Using PBEsol0 as implemented in the unnamed code, we computed the band gaps of 7 crystals that contain germanium. The table below summarizes these values. All structures had previously been relaxed with PBEsol, a different method from the one used for the properties. The mean atomic mass is included for reference and is obtained from the formula alone, not from the calculations.

```
crystal             mean atomic mass (u)  band gap (eV)
Si3GeO8 (P3m1)                        24          7.395
SiGeO4 (P6_3mc)                       27          6.969
SiGe3O8 (P3m1)                        31          6.177
GeO2 (P6_3/mmc)                       35          5.596
Sr2MnGeO6 (P-3m1)                     40          4.659
Zr2Hf2GeO10 (R-3m)                    51          4.520
Si7Ge3 (Imm2)                         41          1.578
```

In general, the band gap is smaller where the mean atomic mass is higher, although the trend is not strict. The trend does not hold for Zr2Hf2GeO10 and Si7Ge3. Although the mean atomic mass of Zr2Hf2GeO10, 51 u, is higher than that of Si7Ge3, 41 u, its band gap is larger, at 4.520 eV against 1.578 eV. The values of the band gap span from 1.578 eV, found for Si7Ge3, to 7.395 eV, found for Si3GeO8.